Calculated band gap, maximum atomic spin moment and surface energy of films with (11-20) faces

Below are 6 films with (11-20) faces. The band gap, maximum atomic spin moment and surface energy shown for them are PBE results from the unnamed code.

| crystal | crystal structure | film | band gap (eV) | max. spin moment of an atom (μB) | surface energy (J/m²) |
|---|---|---|---|---|---|
| CoW(11-20) | WC type | 4.0 Å | 0.00 | 1.3 | 2.7 |
| CoPt(11-20) | R-3m | 6.8 Å | 0.00 | 2.0 | 2.0 |
| CoNiPt(11-20) | P3m1 | 4.0 Å | 0.00 | 2.0 | 2.0 |
| Fe3Co2Ni(11-20) | P-3m1 | 6.0 Å | 0.00 | 3.0 | 2.1 |
| TiMnSbAs(11-20) | P3m1 | 3.7 Å | 0.00 | 3.6 | 0.7 |
| CaEu(11-20) | WC type | 7.8 Å | 0.00 | 7.1 | 0.5 |

In the table, CoW(11-20) has the highest surface energy. That value is 2.7 J/m². At the other end sits CaEu(11-20), with 0.5 J/m². Put the surface energy next to the maximum atomic spin moment. Where the surface energy is higher, the maximum atomic spin moment is mostly smaller. Compare Fe3Co2Ni(11-20) with CoPt(11-20). The surface energy is 2.1 J/m² for Fe3Co2Ni(11-20) and 2.0 J/m² for CoPt(11-20). The maximum atomic spin moment is 3.0 μB for Fe3Co2Ni(11-20) and 2.0 μB for CoPt(11-20). So here the trend breaks, since the maximum atomic spin moment of Fe3Co2Ni(11-20) is larger.